Here I collect 6 oxygen interstitials and give their maximum atomic spin moment and maximum shift of a host atom, each calculated with PBE using Quantum ESPRESSO.

| crystal | crystal structure | defect | max. spin moment of an atom (μB) | max. shift of a host atom (Å) |
|---|---|---|---|---|
| BiFeO3 | R3c | O interstitial, cell of 31 atoms | 3.50 | 0.87 |
| V2Cr2O7 | C2/m | O interstitial, cell of 34 atoms | 2.30 | 0.63 |
| MnGeO3 | R3c | O interstitial, cell of 41 atoms | 3.97 | 0.58 |
| AlGaCu2O4 | P2/m | O interstitial, cell of 33 atoms | 0.42 | 0.31 |
| NaHO | P2_1/m | O interstitial, cell of 25 atoms | 0.90 | 0.30 |
| Ni | fcc | O interstitial, cell of 28 atoms | 0.69 | 0.13 |

As a tendency, the maximum shift of a host atom and the maximum atomic spin moment rise together in this table. The O interstitial in BiFeO3 and the O interstitial in MnGeO3 go against this: with 0.87 Å against 0.58 Å, the O interstitial in BiFeO3 has the larger maximum shift of a host atom, while its maximum atomic spin moment (3.50 μB) is smaller than that of the O interstitial in MnGeO3 (3.97 μB). I find the largest maximum atomic spin moment for the O interstitial in MnGeO3, 3.97 μB, and the smallest for the O interstitial in AlGaCu2O4, 0.42 μB.